Band gaps of crystals that contain gallium, calculated values

The table lists the band gaps of 18 crystals that contain gallium, calculated with PBE in GPAW. The crystal structures had been relaxed with PBE+D3(BJ) before these calculations. Mean atomic masses are obtained from the formula and are not results of the calculations.

```
crystal	band gap (eV)	mean atomic mass (u)
LiGaCl4 (C2/m)	3.19	36
GaAgCl4 (C2/m)	1.88	53
GaS (P6_3/mmc)	1.53	51
GaS (R3m)	1.51	51
Ga2SeS (P-3m1)	1.22	63
GaInS2 (P-3m1)	1.00	62
GaSe (R3m)	0.81	74
GaInSeS (R3m)	0.77	74
GaCuCl4 (C2/m)	0.71	46
Ga3InSe3S (P3m1)	0.56	74
Ga4Te2SeS (Pm)	0.50	81
Ga2In2TeSe3 (Cm)	0.33	92
Ga4Te3Se (P3m1)	0.28	93
GaSbTe2Se (R3m)	0.00	105
Ga2Tl2TeSe3 (P3m1)	0.00	114
GaTlSeS (P-6m2)	0.00	96
GaSbN2 (P3m1)	0.00	55
Ga3InTeSe3 (P3m1)	0.00	86
```

- Crystals with a higher mean atomic mass tend to have a smaller band gap.
- Compared with GaSbN2, Ga4Te2SeS has a higher mean atomic mass (81 u against 55 u) but a larger band gap (0.50 eV against 0.00 eV), contrary to the trend.
- Averaged over the 3 crystals that contain chlorine, the band gap is 1.93 eV, against 0.57 eV for the other crystals.

Band gaps calculated with PBE are usually smaller than measured ones.